Calculated minimum direct gaps for crystals of space group P-4m2

Calculations with WC+SOC, run in GPAW, gave the minimum direct gaps of 6 crystals of space group P-4m2, which are listed in the table. All structures used here had first been relaxed with r2SCAN. The mean atomic mass was taken from the chemical formula and was not calculated.

```
crystal  mean atomic mass (u)  minimum direct gap (eV)
AlAgTe2                 97.51                     0.30
AlAgS2                  49.74                     1.40
MgCdS2                  50.21                     1.92
MgCdTe2                 97.98                     1.03
MgCdSe2                 73.66                     1.22
AlAgSe2                 73.20                     0.59
```

Crystals with a larger minimum direct gap mostly had a lower mean atomic mass. Comparing MgCdS2 with AlAgS2 went against the tendency: the minimum direct gap of MgCdS2 was larger (1.92 eV against 1.40 eV), yet its mean atomic mass was higher (50.21 u against 49.74 u). A mean minimum direct gap of 1.39 eV was found for the 3 crystals that contain cadmium, and one of 0.76 eV for all others.